For 10 crystals that contain aluminium, effective hole mass and volume per atom were calculated with LDA, using CP2K. The atomic mass column is taken from the chemical formula alone.

```
crystal      structure  mean atomic mass (u)  hole mass (mₑ)  volume per atom (Å³)
YAl2Ga2InN6         C2                    40            1.16                 12.37
NaAlO2        P6_3/mmc                    20            1.04                 10.76
AlGaB2N4          P3m1                    22            0.84                  8.20
Sc2Al2GaN5         R3m                    28            0.74                 11.85
Al3Ga4N7           R3m                    33            0.70                 10.78
Sc3Al2InN6          C2                    32            0.52                 10.23
Al2GaIn2P5        Imm2                    51            0.37                 21.74
Al5SbAs2P2         R3m                    47            0.30                 22.48
Al2CuAgTe4       I-42m                    92            0.21                 27.87
Al3GaSb2As2       Cmm2                    68            0.18                 25.17
```

A lower mean atomic mass is mostly found in crystals whose effective hole mass is larger. An exception: YAl2Ga2InN6 has a larger effective hole mass than Sc2Al2GaN5 (1.16 mₑ against 0.74 mₑ), while its mean atomic mass is higher (40 u against 28 u). The effective hole mass is largest for YAl2Ga2InN6, at 1.16 mₑ, and smallest for Al3GaSb2As2, at 0.18 mₑ.